# Table of minimum direct gap, ionisation energy and electron affinity for films with (11-20) faces

For 10 films with (11-20) faces, minimum direct gap, ionisation energy and electron affinity were calculated with LDA in Quantum ESPRESSO 7.5 and are given in the table. These calculations used structures relaxed previously with r2SCAN.

| crystal | crystal structure | film | minimum direct gap (eV) | ionisation energy (eV) | electron affinity (eV) |
|---|---|---|---|---|---|
| Al3AsPN(11-20) | P3m1 | 5.5 Å | 0.707 | 5.4 | 4.77 |
| AlInSbP(11-20) | R3m | 10.7 Å | 0.727 | 5.2 | 4.48 |
| HgCdTe2(11-20) | P3m1 | 6.9 Å | 1.281 | 5.5 | 4.23 |
| Zn2BeS3(11-20) | P3m1 | 5.5 Å | 2.544 | 6.4 | 4.07 |
| Mg3Se2S(11-20) | P3m1 | 8.3 Å | 2.760 | 6.4 | 3.68 |
| ScAl2InN4(11-20) | P3m1 | 8.3 Å | 1.442 | 5.1 | 3.63 |
| MgScGaO4(11-20) | R3m | 4.9 Å | 3.042 | 5.9 | 2.91 |
| Ca2BrN(11-20) | R-3m | 7.3 Å | 1.217 | 3.4 | 2.23 |
| K2PtC2(11-20) | P-3m1 | 10.2 Å | 0.610 | 2.6 | 2.00 |
| Cs2O(11-20) | R-3m | 8.3 Å | 0.813 | 2.4 | 1.68 |

In minimum direct gap, the table spanned 0.610 eV (K2PtC2(11-20)) to 3.042 eV (MgScGaO4(11-20)). A tendency showed between minimum direct gap and ionisation energy: the two mostly rose together.

Against this tendency, Ca2BrN(11-20) had a larger minimum direct gap than Al3AsPN(11-20) (1.217 eV and 0.707 eV) but a lower ionisation energy (3.4 eV and 5.4 eV). A mean minimum direct gap of 0.959 eV was found for the 3 crystals that contain aluminium, and of 1.752 eV for the others.